Computed maximum atomic spin moments for crystals of four elements

Using VASP 6.6.1 at the LDA level, we obtained the maximum atomic spin moments of 19 crystals of four elements, as listed below. For the geometries, we relied on an earlier relaxation with PBEsol. Only the mean atomic mass is derived from the formula, not from the calculations.

```
crystal	structure	mean atomic mass (u)	max. spin moment of an atom (μB)
Sc2FeBiO6	Cm	45.07	3.79
CaMn2AlBi4	P4mm	126.61	3.01
MnFeNiPt	Pmmm	91.14	2.88
MnCd2SiO6	Fm-3m	40.38	2.46
LaFeBiO	P4/nmm	104.93	2.41
Mn4Fe7RhSi4	P-43m	51.62	2.40
Sr2FePbO6	I4/m	53.43	2.39
Mn3Co2NiPb6	Cmmm	132.05	2.22
La3YFe4O12	Im-3m	46.05	2.21
CoNiPd2Pt2	P4mm	120.10	1.95
CoCu2SnS4	Fmm2	54.12	1.71
Sr2NiMoO6	Fm-3m	42.59	1.52
KMnFeAs2	Cmme	59.95	1.47
Ti2VWO8	Pmmm	38.21	0.87
HfTiTa2O8	C222	59.69	0.84
CrFe4SiB2	I4/mcm	40.64	0.77
V4Fe7RhSi4	P-43m	50.62	0.70
TiCo6Si3Ge3	P3m1	54.12	0.00
Ba2TiRuO6	P4/mmm	51.96	0.00
```

Although their maximum atomic spin moments are almost equal, 2.41 μB for LaFeBiO and 2.40 μB for Mn4Fe7RhSi4, the mean atomic masses differ markedly: 104.93 u against 51.62 u. For these crystals, knowing the maximum atomic spin moment gives little indication of the mean atomic mass. Of the crystals in the table, 4 contain titanium. Their mean maximum atomic spin moment is 0.43 μB, whereas that of the others is 2.13 μB.